**Calculated volume per atom and Fermi velocity of crystals that contain ruthenium**

Calculations with LDA, carried out in SIESTA, provided the volume per atom and Fermi velocity of the 17 crystals that contain ruthenium given in the table.

```
crystal               volume per atom (Å³)  mean Fermi velocity (×10⁵ m/s)
Ga2Ru (P4/mmm)                      16.284                             8.8
Al2Ru (antifluorite)                15.974                             7.8
IrRu (R-3m)                         13.479                             7.2
RhRu (R-3m)                         13.232                             6.4
RuMo (R-3m)                         14.178                             5.8
IrRu (WC type)                      13.470                             5.7
AlGaRu2 (Heusler)                   13.070                             5.2
RhRu (WC type)                      13.227                             4.7
RuN (zinc blende)                   11.305                             4.6
Al2CoRu (Heusler)                   12.005                             4.3
NiRu (R-3m)                         11.769                             3.8
PtRu (WC type)                      13.972                             3.8
TiAlRu2 (Heusler)                   13.420                             3.5
MgRuAs2 (R3m)                       22.880                             3.4
NiCuRu (P3m1)                       11.602                             3.2
TaCoAgRu (Pmmm)                     13.779                             2.6
VRuSi (half-Heusler)                14.921                             2.3
```

The highest Fermi velocity in the table is found for Ga2Ru, at 8.8 ×10⁵ m/s, and the lowest for VRuSi, at 2.3 ×10⁵ m/s. Within this set, the Fermi velocities and volumes per atom show no evident correlation.